Using UPET with PET-OMat-S, I obtained the mean nearest-neighbour distance and density of 10 crystals that contain molybdenum, listed in the table below.

```
crystal            mean nearest-neighbour distance (Å)  density (g/cm³)
AlMoSi (P3_212)                                   2.59            5.815
CrMo2Si2N5 (R3m)                                  1.98            6.801
MoSi (P2_13)                                      2.45            7.105
TiNb2Mo3 (P4/mmm)                                 2.78            8.707
TaWMo2C4 (P-6m2)                                  2.09           10.131
TiTa3Mo4 (Cmm2)                                   2.72           12.069
NiRuWMo (Pmm2)                                    2.67           12.899
Ta2WMoC4 (Amm2)                                   2.20           13.011
TiTaIrMo (F-43m)                                  2.74           13.503
TaW2MoN4 (Amm2)                                   2.20           13.879
```

For these crystals, knowing the mean nearest-neighbour distance says little about the density.